The table that follows gathers 11 crystals of two elements together with their bulk modulus and Young's modulus. The values are not measured but calculated, with vdW-DF-C09 as implemented in SIESTA 5.4.2.

```
crystal	bulk modulus (GPa)	Young's modulus (GPa)
Li3Sb (Fm-3m)	35.22	67.7
IrO2 (Pa-3)	332.57	390.5
Al2Ru (I4/mmm)	174.31	303.8
CuO (rock salt)	203.18	146.6
K2Se (antifluorite)	18.96	21.5
TiS2 (CdI2 type)	48.33	86.2
AgAu (P4/mmm)	141.51	97.3
HfZn2 (cubic Laves)	131.10	191.0
HfS2 (CdI2 type)	45.51	79.3
Li3Bi (Fm-3m)	30.66	58.4
Li3As (Fm-3m)	42.85	84.8
```

There is a tendency, though not a strict one, for the bulk modulus to increase with the Young's modulus. Consider Al2Ru and CuO. The Young's modulus is 303.8 GPa for Al2Ru and 146.6 GPa for CuO, so Al2Ru has the higher Young's modulus. Its bulk modulus, however, is lower: 174.31 GPa, as against 203.18 GPa. Of the crystals in the table, IrO2 has the highest Young's modulus, 390.5 GPa, and K2Se the lowest, 21.5 GPa.